## Computed density of states near the Fermi level and net spin moment per atom across crystals that contain iron

Below are the density of states near the Fermi level and net spin moment per atom of 12 crystals that contain iron. All values come from LDA calculations run in CP2K. The crystal structures used here had been relaxed beforehand with PBEsol.

\begin{tabular}{lrr}
\hline
crystal & DOS within 0.2 eV of the Fermi level (states/eV per atom) & net moment per atom (μB) \\
\hline
AlFe3 (Cu3Au type) & 0.5 & 1.733 \\
GaFe2Co3 (P4/mmm) & 0.4 & 1.631 \\
Cr3Fe3Ni2N2 (P-4m2) & 1.5 & 0.000 \\
MnFe2NiB2 (Fmm2) & 0.6 & 0.982 \\
Cr3Fe3Ni2O2 (P-4m2) & 1.5 & 0.000 \\
CsFe2As2 (I4/mmm) & 0.9 & 0.317 \\
Fe2Ge (P6\_3/mmc) & 0.9 & 1.301 \\
GaFe (P2\_13) & 0.7 & 0.978 \\
FeNiB (Ima2) & 0.8 & 0.759 \\
Fe3Ge2 (P-6m2) & 0.7 & 1.138 \\
TiFeO3 (R3c) & 0.4 & 0.800 \\
FeB (Pnma) & 0.8 & 0.578 \\
\hline
\end{tabular}

In general, the density of states near the Fermi level is lower where the net spin moment per atom is larger, with some exceptions. For Fe2Ge and TiFeO3, things go the other way: Fe2Ge leads in net spin moment per atom with 1.301 μB against 0.800 μB, but its density of states near the Fermi level is higher, at 0.9 states/eV per atom compared with 0.4 states/eV per atom. On average, the net spin moment per atom comes to 0.435 μB for the 4 crystals that contain nickel, against 1.059 μB for the rest.